Below are calculated values of distance to the site's neighbours, density of states near the Fermi level and change in volume per atom for 9 point defects in crystals that contain nitrogen. All calculations used PBEsol in VASP 6.6.1.

```
crystal,crystal structure,defect,mean distance to neighbours (Å),DOS within 0.4 eV of the Fermi level (states/eV per atom),change in volume (%)
TiNb2MoN4,P-3m1,25% C,2.20,0.46,1.5
ZrHfTiN3,P3m1,"Mo-doped, +3% biaxial strain in the (0001) plane, cell of 24 atoms",2.25,0.36,-0.3
Zr4C3N,R-3m,"O-doped, cell of 32 atoms",2.37,0.20,0.1
Hf4NbN5,R-3m,25% Ta,2.21,0.31,-1.6
HfTi3C3N,R3m,16.7% Pb,2.60,0.28,8.1
Hf4CN3,I4/mmm,16.7% B,2.29,0.23,2.4
Ta2Mo2CN3,P3m1,12.5% Bi,2.40,0.40,3.9
Zr2N,rutile,25% Nb,2.16,0.47,-4.3
VWN2,Pmm2,"Sb-doped, cell of 32 atoms",2.30,0.43,2.6
```

The distance to the site's neighbours is largest for HfTi3C3N with 16.7% Pb, at 2.60 Å, and smallest for Zr2N with 25% Nb, at 2.16 Å. Sorting by change in volume per atom shows a tendency: a larger change in volume per atom is usually paired with a larger distance to the site's neighbours. One exception is TiNb2MoN4 with 25% C against Mo-doped ZrHfTiN3: TiNb2MoN4 with 25% C has the larger change in volume per atom (1.5 % against -0.3 %), yet its distance to the site's neighbours is smaller (2.20 Å against 2.25 Å).